Below are ionisation energy, surface energy and electron affinity of 10 films that contain selenium, all computed with r2SCAN in the unnamed plane-wave code.

| crystal | crystal structure | film | ionisation energy (eV) | surface energy (J/m²) | electron affinity (eV) |
|---|---|---|---|---|---|
| MgSe(11-20) | wurtzite | 10.6 Å | 6.5 | 0.511 | 3.021 |
| CdHgTeSe(11-20) | P3m1 | 4.6 Å | 5.7 | 0.158 | 3.669 |
| ZnCd4Te4Se(100) | I-4m2 | 6.7 Å | 5.5 | 0.308 | 3.812 |
| MgZnSeS(11-20) | P3m1 | 6.0 Å | 6.3 | 0.456 | 3.059 |
| GeSn4Te4Se(11-20) | R3m | 8.7 Å | 4.8 | 0.210 | 3.950 |
| PdSe2(001) | Pa-3 | 6.3 Å | 5.3 | 0.231 | 5.221 |
| AlAgSe2(110) | I-42d | 6.4 Å | 6.1 | 0.428 | 4.156 |
| ZnGaAgSe3(010) | Cm | 8.0 Å | 5.9 | 0.315 | 3.899 |
| MnZn4Se5(11-20) | R3m | 8.2 Å | 5.5 | 0.422 | 3.840 |
| ZnCd2Se2S(100) | I-4m2 | 8.4 Å | 6.0 | 0.398 | 4.047 |

The surface energy is mostly higher where the ionisation energy is higher. Against this tendency, the ionisation energy of CdHgTeSe(11-20) exceeds that of PdSe2(001) (5.7 eV against 5.3 eV), while its surface energy is lower: 0.158 J/m² against 0.231 J/m². The 3 entries that contain tellurium average 0.225 J/m² in surface energy, against 0.394 J/m² for all other entries. The highest surface energy belongs to MgSe(11-20) (0.511 J/m²), the lowest to CdHgTeSe(11-20) (0.158 J/m²).